Density of states near the Fermi level and outward shift of the neighbours of point defects in crystals that contain titanium

The following table contains calculated values of density of states near the Fermi level and outward shift of the neighbours for 17 point defects in crystals that contain titanium. The calculations were carried out in VASP 6.6.1 with LDA.

```
crystal     crystal structure                                                                       defect  DOS within 0.4 eV of the Fermi level (states/eV per atom)  mean outward shift of neighbours (Å)
SrMg4Ti                 P-6m2                                          Mg-on-Ti antisite, cell of 36 atoms                                                       0.94                                 0.230
TiMoN2                  P-6m2                                                 Mo vacancy, cell of 35 atoms                                                       0.44                                 0.125
Hf3TiC4                  R-3m                                   Hf vacancy (site 2 of 2), cell of 31 atoms                                                       0.29                                 0.074
ZrHfTiN3                 P3m1                          N vacancy (next to 3 Ti and 3 Zr), cell of 23 atoms                                                       0.37                                 0.066
HfTi2WSi8                  Pm                            Hf-on-Ti antisite (site 2 of 2), cell of 24 atoms                                                       0.39                                 0.064
Ti3NbC4                  R-3m                          C vacancy (next to 3 Nb and 3 Ti), cell of 31 atoms                                                       0.26                                 0.063
TiTaCo6                P4/mmm                                          Ta-on-Ti antisite, cell of 32 atoms                                                       1.13                                 0.022
ZrHf2TiSi8                 Pm                            Zr-on-Hf antisite (site 2 of 2), cell of 24 atoms                                                       0.25                                 0.008
Ti4NbIr2Re               R-3m                                          Re-on-Ir antisite, cell of 32 atoms                                                       0.69                                 0.000
Ti2CN                    R-3m  C-on-N antisite, +1.5% biaxial strain in the (0001) plane, cell of 28 atoms                                                       0.30                                -0.001
TiPd2PtSi4                 Pm                           Si-on-Pd antisite (11-fold site), cell of 32 atoms                                                       0.36                                -0.002
TiNi5                   F-43m                                          Ni-on-Ti antisite, cell of 24 atoms                                                       1.27                                -0.006
TiNb2Al9                 C2/m                                          Ti-on-Nb antisite, cell of 24 atoms                                                       0.32                                -0.013
TiNbCo4                 F-43m                                          Ti-on-Nb antisite, cell of 24 atoms                                                       1.40                                -0.013
TiMnCo2               Heusler                                          Ti-on-Mn antisite, cell of 32 atoms                                                       0.79                                -0.015
TiCu                   P4/nmm        Cu vacancy, −1.5% biaxial strain in the (001) plane, cell of 31 atoms                                                       0.60                                -0.025
TiVSi4                   P2/c                                                 Ti vacancy, cell of 23 atoms                                                       0.35                                -0.040
```

Of all crystals in the table, the Mg-on-Ti antisite in SrMg4Ti has the largest outward shift of the neighbours, 0.230 Å, while the Ti vacancy in TiVSi4 has the smallest outward shift of the neighbours, -0.040 Å. If the outward shift of the neighbours and the density of states near the Fermi level of the crystals are compared, no clear pattern is found.